The table lists the densities of states near the Fermi level of 16 crystals that contain molybdenum, which we calculate with LDA in FLEUR MaX-R8.1. Before these calculations, the crystal structures are relaxed with PBE+D3(BJ). The mean atomic mass follows from the formula alone and is not a result of the calculations.

```
crystal            DOS within 0.2 eV of the Fermi level (states/eV per atom)  mean atomic mass (u)
HfMoS4 (Pm)                                                             0.55                  67.1
TiMoS4 (Pm)                                                             0.59                  45.3
MoSbF (P-6m2)                                                           0.89                  78.9
MoAsF (P-6m2)                                                           0.81                  63.3
ReMoSe2S2 (Pm)                                                          0.45                  84.0
PtMoTe2Se2 (P3m1)                                                       0.47                 117.4
TiMoSe2S2 (P-6m2)                                                       0.24                  61.0
TiMoS4 (P2/m)                                                           0.55                  45.3
MoN (WC type)                                                           0.54                  55.0
MoSbBr (P-6m2)                                                          1.05                  99.2
ZrMoPCl (Pmm2)                                                          0.46                  63.4
LiMo3Se6 (P-3m1)                                                        0.53                  76.9
TiMoSe4 (P-6m2)                                                         0.25                  76.6
MoAsI (R3m)                                                             0.24                  99.3
MoTeC (Cmc2_1)                                                          0.53                  78.5
ZrMoPI (Pmm2)                                                           0.54                  86.3
```

We find no clear connection between the mean atomic mass and the density of states near the Fermi level of these crystals. Although the mean atomic mass of MoSbBr (99.2 u) is close to that of MoAsI (99.3 u), the two differ clearly in density of states near the Fermi level, with 1.05 states/eV per atom and 0.24 states/eV per atom.